## Computed distance to the site's neighbours and change in volume per atom of selected point defects in crystals that contain silver

The distance to the site's neighbours and change in volume per atom in this table were calculated for 11 point defects in crystals that contain silver with PET-MAD-S 1.6. The calculations were run in UPET.

| crystal | crystal structure | defect | mean distance to neighbours (Å) | change in volume (%) |
|---|---|---|---|---|
| Ag3Sn | Pmmn | 25% Sb | 3.0200 | 0.9 |
| LiTi2Ag | P4mm | 6.25% Hf | 2.9824 | 0.8 |
| Ag3Pt | Cu3Au type | Cd-doped, cell of 32 atoms | 2.8762 | 0.2 |
| Zn2Ag3 | R-3m | Mg-doped, cell of 35 atoms | 2.8610 | 0.7 |
| Zn8Ag5 | I-43m | Al-doped, cell of 26 atoms | 2.8493 | 0.3 |
| LiAg2Sn | Heusler | Hf-doped, cell of 32 atoms | 2.8089 | 0.4 |
| GaCd2AgTe4 | I-42m | In-doped, cell of 32 atoms | 2.7974 | 1.2 |
| CuAgPt | P3m1 | 25% Au | 2.7953 | 1.5 |
| Ag2S | Cmcm | 25% As, −1% biaxial strain in the (001) plane | 2.6577 | 4.9 |
| AgCl | R-3m | 6.25% S, −3% biaxial strain in the (111) plane | 2.5519 | 0.4 |
| Ag5Pb2O6 | P-31m | 25% As | 1.8645 | -2.9 |

In this table, the distance to the site's neighbours and the change in volume per atom show no clear relation to each other. Of all entries, Ag5Pb2O6 with 25% As has the smallest change in volume per atom at -2.9 %, and Ag2S with 25% As the largest at 4.9 %.